VASP was used with G0W0@PBE to calculate band gaps. The calculations cover 11 crystals of two elements. The table below gives the results. PBE was used for an earlier relaxation of the crystal structures. The mean atomic mass is fixed by the composition. The calculations play no part in it.

| crystal | structure | band gap (eV) | mean atomic mass (u) |
|---|---|---|---|
| BeF2 | P6_222 | 12.625 | 15.7 |
| SiO2 | P6_3/mmc | 8.502 | 20.0 |
| SiO2 | P4_2/mnm | 7.817 | 20.0 |
| KCl | CsCl type | 7.501 | 37.3 |
| Li2O | antifluorite | 7.241 | 10.0 |
| Y2O3 | P-3m1 | 5.774 | 45.2 |
| K2Te | antifluorite | 3.558 | 68.6 |
| GeC | zinc blende | 2.234 | 42.3 |
| ZnTe | wurtzite | 1.942 | 96.5 |
| CuCl | wurtzite | 1.500 | 49.5 |
| BSb | zinc blende | 1.153 | 66.3 |

The band gap is largest for BeF2 (12.625 eV) and smallest for BSb (1.153 eV). In this table, a higher mean atomic mass tends to go with a smaller band gap. The tendency has exceptions. The tendency does not hold for every pair. For SiO2 (P6_3/mmc), the mean atomic mass is higher than for Li2O (20.0 u and 10.0 u), but the band gap is larger (8.502 eV and 7.241 eV). Another exception is K2Te compared with CuCl. K2Te has the higher mean atomic mass, at 68.6 u against 49.5 u. Its band gap is nonetheless larger, at 3.558 eV against 1.500 eV.